**Crystals of space group P3m1 compared by formation energy, effective electron mass and volume per atom**

This entry covers 10 crystals of space group P3m1. Their formation energy, effective electron mass and volume per atom were calculated with PBEsol, using GPAW.

```
crystal     formation energy (eV/atom)  electron mass (mₑ)  volume per atom (Å³)
WMoTeO9                        -1.6495                 0.6                 13.51
Mg3CdS4                        -1.2295                 0.2                 23.05
MgZn2CdTe4                     -0.4768                 0.1                 30.63
Sn4TeSe4S3                     -0.3437                 0.4                 25.61
SrAlSnH                        -0.4856                 0.2                 21.54
ZnS                            -0.8288                 0.2                 19.20
ZnCd3Te4                       -0.3681                 0.1                 32.32
Sc2CS                          -0.8889                 1.1                 19.39
Zn8Se3S5                       -0.7572                 0.1                 20.33
Zn2Cd2SeS3                     -0.6737                 0.1                 22.65
```

Where the formation energy is higher, the volume per atom is mostly larger too. Compare Zn8Se3S5 with Mg3CdS4. The formation energy of Zn8Se3S5 is higher, at -0.7572 eV/atom versus -1.2295 eV/atom. Its volume per atom, at 20.33 Å³ versus 23.05 Å³, is smaller all the same. MgZn2CdTe4 and SrAlSnH match closely in formation energy (-0.4768 eV/atom, -0.4856 eV/atom). Their volume per atom values of 30.63 Å³ and 21.54 Å³ do not. Of all entries, Sn4TeSe4S3 shows the highest formation energy (-0.3437 eV/atom). The lowest formation energy belongs to WMoTeO9 (-1.6495 eV/atom).